Computed Poisson's ratio, Young's modulus, bulk modulus and density for a set of crystals that contain sulfur

For 6 crystals that contain sulfur, the Poisson's ratio, Young's modulus, bulk modulus and density listed here were obtained from calculations with rev-vdW-DF2, carried out in VASP.

| crystal | Poisson's ratio | Young's modulus (GPa) | bulk modulus (GPa) | density (g/cm³) |
|---|---|---|---|---|
| W3SeS5 (Cm) | 0.215 | 98 | 57.04 | 7.9 |
| MoS2 (P6_3/mmc) | 0.216 | 99 | 57.84 | 5.0 |
| Ga3InS4 (Cm) | 0.253 | 48 | 32.36 | 4.1 |
| TiS2 (P6_3mc) | 0.256 | 57 | 39.26 | 3.2 |
| Li2C2SN2O (Pm) | 0.291 | 27 | 21.62 | 1.6 |
| ZnSnSeS (R3m) | 0.306 | 31 | 27.08 | 4.7 |

A tendency is apparent: the bulk modulus is mostly higher in those crystals where the density is higher. An exception is found in ZnSnSeS and TiS2. The density of ZnSnSeS is higher (4.7 g/cm³ against 3.2 g/cm³), but its bulk modulus, at 27.08 GPa, is lower than that of TiS2, at 39.26 GPa.